## A table of electronic permittivity, elastic constant C12, elastic constant C11 and elastic constant C13 for crystals that contain selenium

Here we look at 15 crystals that contain selenium. Their electronic permittivity, elastic constant C12, elastic constant C11 and elastic constant C13, as listed below, are results of calculations with PBEsol, performed in VASP.

```
crystal,electronic relative permittivity,C12 (GPa),C11 (GPa),C13 (GPa)
CaSeO4 (I4_1/a),3.4,69,154.00,53
ZnBe3SeS3 (R3m),5.8,49,155.39,44
MgZn2SeS2 (I-4m2),5.7,33,111.63,56
Sr2Cu2SeSF2 (P4mm),5.8,33,138.86,52
CaZnTeSe (P3m1),6.3,31,51.05,34
CaZnTeSe (R3m),6.2,30,54.22,30
Mg3TeSe2 (I-4m2),5.1,27,67.13,38
K3NaSe2O6 (P-3),2.8,26,59.35,12
NaPTeSe (R3m),19.6,25,90.75,23
NaYSe2 (R-3m),6.2,24,92.10,23
HgAl2Se4 (I-4),7.5,24,53.24,31
RbScSe2 (R-3m),6.7,23,79.32,25
CsYSe2 (R-3m),5.8,20,69.17,24
Cs2TiAg2Se4 (P4_2/mcm),5.7,14,53.32,16
CsInSe2 (I4/mcm),5.6,10,35.81,8
```

If we compare elastic constant C12 and electronic permittivity, no consistent pattern emerges in this set. Of the crystals in the table, NaPTeSe has the highest electronic permittivity, 19.6, and K3NaSe2O6 has the lowest, 2.8. The 4 crystals that contain tellurium have a mean electronic permittivity of 9.3, while the others have a mean of 5.5.